**Calculated density of states near the Fermi level and work function for films with (100) faces**

Values of density of states near the Fermi level and work function for 10 films with (100) faces. They were calculated in VASP with r2SCAN. Structures were relaxed with PBE before these calculations.

```
crystal,crystal structure,film,DOS within 0.2 eV of the Fermi level (states/eV per atom),work function (eV)
Y3Al2(100),P4_2/mnm,8.2 Å,1.09,3.29
Zr4TiC5(100),C2/m,4.7 Å,0.92,3.77
WMo6(100),C2/m,9.0 Å,0.74,3.98
TiNiSi2(100),Pmn2_1,7.6 Å,0.43,4.35
AlCoCu(100),I4mm,5.7 Å,0.91,4.44
NbSiAs(100),P4/nmm,8.8 Å,0.45,4.54
CoNiRuSi6(100),Imm2,5.7 Å,0.36,4.90
PdIrGe(100),P4/nmm,3.9 Å,0.82,5.02
Li2NiAuO4(100),I-4m2,10.8 Å,0.29,5.09
Ir2B3(100),C2/m,10.5 Å,0.24,5.38
```

Work function ranges from 3.29 eV for Y3Al2(100) to 5.38 eV for Ir2B3(100). A larger work function mostly goes with a lower density of states near the Fermi level in this table. An example that breaks the trend is PdIrGe(100), whose work function of 5.02 eV is larger than the 4.35 eV of TiNiSi2(100), but whose density of states near the Fermi level of 0.82 states/eV per atom is higher than the 0.43 states/eV per atom of TiNiSi2(100). PdIrGe(100) and Li2NiAuO4(100) have nearly the same work function, 5.02 eV and 5.09 eV. Their density of states near the Fermi level differs clearly: 0.82 states/eV per atom for PdIrGe(100), 0.29 states/eV per atom for Li2NiAuO4(100).